Volume per atom and band gap for crystals of space group Cm that contain chlorine: calculated values

The table below gives the volume per atom and band gap of 13 crystals of space group Cm that contain chlorine, as calculated with PBEsol in VASP.

\begin{tabular}{lrr}
\hline
crystal & volume per atom (Å³) & band gap (eV) \\
\hline
Cs2BrClO6 & 19.482 & 4.0 \\
Rb2BrClO6 & 17.486 & 3.9 \\
Na2BrClO6 & 16.122 & 3.8 \\
SrCaH4C2Cl2O6 & 12.276 & 3.5 \\
NaLi2Sc3N3Cl3 & 14.690 & 3.5 \\
In4I2BrCl & 32.070 & 0.9 \\
LiCu2Ag2Cl5 & 20.926 & 0.8 \\
Cs4P3Cl3 & 38.551 & 0.6 \\
Bi2Sb2P3Cl3 & 28.468 & 0.0 \\
Co2NiAs2Cl2 & 15.656 & 0.0 \\
Rb2Cu2Br3Cl3 & 25.674 & 0.0 \\
Ca2Fe2BrClO4 & 16.116 & 0.0 \\
Mn2PCl & 14.456 & 0.0 \\
\hline
\end{tabular}

When the crystals are compared by volume per atom and by band gap, no clear connection between the two is found. A clear difference in band gap (3.5 eV against 0.0 eV) is found between NaLi2Sc3N3Cl3 and Mn2PCl, even though their volumes per atom (14.690 Å³ and 14.456 Å³) are close. The 5 crystals that contain oxygen have a mean band gap of 3.0 eV, and the others one of 0.7 eV.

Whether all of these crystals can actually be made is not shown by such calculations, and some exist only on paper.